Using PBEsol as implemented in the unnamed plane-wave code, we computed the shear modulus, Poisson's ratio and density of 14 crystals that contain magnesium. The table below summarizes these values.

```
crystal     structure  shear modulus (GPa)  Poisson's ratio  density (g/cm³)
MgCdO2           R-3m                 70.3             0.30             6.28
MgBe4CdTe6         P3                 24.9             0.29             5.07
MgCdSeS          P3m1                 15.8             0.36             4.06
Mg2VO3           C2/m                117.7             0.22             4.38
MgTiPt2        P4/mmm                 80.8             0.28            12.60
Mg2ZnO3        P2_1/m                 99.7             0.25             4.73
MgZnGeS4         Imma                 23.9             0.36             3.56
MgSiAs2         I-42d                 27.0             0.31             3.60
Mg2AlAuTe4      I-42m                 14.4             0.36             5.19
MgTi4InC2       P-6m2                 46.1             0.33             4.93
MgCd2Hg3S6         Cm                 16.6             0.37             5.86
MgSeO4           Cmcm                 42.2             0.23             3.79
MgCd3Se2S2       P3m1                 16.2             0.37             4.69
MgBi2O6        Pmn2_1                 56.4             0.24             7.43
```

Among these crystals, Mg2VO3 has the highest shear modulus at 117.7 GPa, while Mg2AlAuTe4 has the lowest at 14.4 GPa. As a rule, though not without exceptions, a higher shear modulus goes along with a lower Poisson's ratio in this set. The trend does not hold for MgCdO2 and MgSeO4. Although the shear modulus of MgCdO2, 70.3 GPa, is higher than that of MgSeO4, 42.2 GPa, its Poisson's ratio is higher, at 0.30 against 0.23. Another case that runs against the trend involves MgTi4InC2 and MgBe4CdTe6. Although the shear modulus of MgTi4InC2 is higher (46.1 GPa versus 24.9 GPa), its Poisson's ratio (0.33) is higher than that of MgBe4CdTe6 (0.29). The 5 crystals that contain oxygen have a mean shear modulus of 77.3 GPa, while the others average 29.5 GPa.